The following values of Poisson's ratio, basal-plane thermal expansion coefficient at 300 K and shear modulus were obtained from PBEsol calculations in VASP for 8 crystals of three elements.

```
crystal   structure  Poisson's ratio  basal-plane thermal expansion coefficient at 300 K (×10⁻⁶/K)  shear modulus (GPa)
CuInS2         R-3m             0.41                                                          3.78                   13
LaAlSi       I4_1md             0.22                                                         10.37                   59
ZrSiO        P4/nmm             0.23                                                         10.60                  121
BaMg2Bi2      P-3m1             0.24                                                         12.83                   22
CuPdSb2       P-3m1             0.36                                                         13.87                   32
SnPbTe2        R-3m             0.24                                                         19.77                   29
NaZnP        P4/nmm             0.25                                                         20.13                   29
KCdSb        P4/nmm             0.27                                                         23.02                   13
```

On the whole, a higher shear modulus goes together with a lower Poisson's ratio in this table. The tendency does not hold for every pair. For CuPdSb2, the shear modulus is higher than for BaMg2Bi2 (32 GPa and 22 GPa), but the Poisson's ratio is higher (0.36 and 0.24). The Poisson's ratio is highest for CuInS2, at 0.41, and lowest for LaAlSi, at 0.22.